Here is a table of 7 crystals that contain platinum with their mean nearest-neighbour distance and bulk modulus, all calculated with PBE in GPAW.

```
crystal	structure	mean nearest-neighbour distance (Å)	bulk modulus (GPa)
ScPt3	Cu3Au type	2.83	197.6
Au3Pt	Cu3Au type	2.91	159.9
ZnPt	P4/mmm	2.69	174.8
Ti3Pt3SiGe2	I-4m2	2.57	156.3
PtSi	CsCl type	2.67	182.5
Y2Pt2SbAs	R3m	2.79	99.6
PtRe	Pmma	2.71	316.2
```

I could not see any consistent connection between the bulk moduli and the mean nearest-neighbour distances in this set. The mean nearest-neighbour distance is largest for Au3Pt, with 2.91 Å, and smallest for Ti3Pt3SiGe2, with 2.57 Å.